Maximum atomic spin moment and degree of spin polarisation near the Fermi level across crystals of three elements

The following table gives maximum atomic spin moment and degree of spin polarisation near the Fermi level for 14 crystals of three elements. The values were obtained from LDA calculations performed with CP2K. Prior to these calculations, all structures were relaxed using PBE. Mean atomic mass is included as a quantity fixed by the formula, independent of the calculations.

\begin{tabular}{lrrr}
\hline
crystal & max. spin moment of an atom (μB) & degree of spin polarisation (\%) & mean atomic mass (u) \\
\hline
NaFe2As2 (I4/mmm) & 1.602 & 28.8 & 56.9 \\
CrTeC (Pmn2\_1) & 2.551 & 67.7 & 63.9 \\
TiCr3O6 (R3) & 2.950 & 91.2 & 30.0 \\
Cr2AsP (Pmn2\_1) & 0.826 & 31.4 & 52.5 \\
FeCoB2 (P2\_1/m) & 1.181 & 68.8 & 34.1 \\
CsMn2P2 (I4/mmm) & 2.040 & 66.3 & 60.9 \\
Mn5FeSn2 (Amm2) & 2.118 & 2.5 & 71.0 \\
Mn2FeSn (Ama2) & 2.470 & 6.0 & 71.1 \\
CaMnBi2 (P4/nmm) & 4.208 & 23.1 & 128.2 \\
MnFe2Co (C2/m) & 2.576 & 38.9 & 56.4 \\
TiVO4 (I-4m2) & 1.028 & 91.4 & 27.1 \\
Zr6MnTe2 (P-62m) & 1.618 & 15.7 & 95.3 \\
CaMnSi (P4/nmm) & 2.358 & 27.7 & 41.0 \\
CoNiSi2 (Pmm2) & 0.278 & 23.9 & 43.4 \\
\hline
\end{tabular}

Mean atomic mass and degree of spin polarisation near the Fermi level broadly run against each other in this set, with a higher mean atomic mass usually matched by a lower degree of spin polarisation near the Fermi level. The tendency does not hold for CrTeC compared with CaMnSi. Although the mean atomic mass of CrTeC is higher, 63.9 u as opposed to 41.0 u, its degree of spin polarisation near the Fermi level of 67.7 % is higher than the 27.7 % of CaMnSi. The comparison of CsMn2P2 with CoNiSi2 yields a further exception. Of the two, CsMn2P2 has the higher mean atomic mass, 60.9 u as opposed to 43.4 u. Its degree of spin polarisation near the Fermi level, however, is higher: 66.3 % for CsMn2P2 against 23.9 % for CoNiSi2.